Table of crystals with the cubic perovskite structure that contain oxygen with lattice parameter a and formation energy

The following table holds lattice parameter a and formation energy of 13 crystals with the cubic perovskite structure that contain oxygen, as computed with WC in SIESTA.

| crystal | a (Å) | formation energy (eV/atom) |
|---|---|---|
| TaAgO3 | 3.965 | 0.3889 |
| LaAgO3 | 4.061 | −1.6120 |
| BaTiO3 | 3.981 | −3.3862 |
| SrHfO3 | 4.100 | −3.5465 |
| LaMnO3 | 3.851 | −2.8925 |
| SrTiO3 | 3.899 | −3.4261 |
| KNbO3 | 3.991 | −2.7749 |
| HfPbO3 | 4.116 | −2.6869 |
| BaMoO3 | 4.025 | −2.6565 |
| BaGeO3 | 3.945 | −2.2718 |
| BaZrO3 | 4.190 | −3.5360 |
| PbTiO3 | 3.932 | −2.4900 |
| AlAgO3 | 3.960 | 0.0343 |

For the formation energy, TaAgO3 leads the table with 0.3889 eV/atom, and SrHfO3 comes last with −3.5465 eV/atom. Comparing the lattice parameter a with the formation energy across the table reveals no clear pattern. For the 3 entries that contain silver, the mean formation energy comes to −0.3963 eV/atom. The other entries give −2.9667 eV/atom.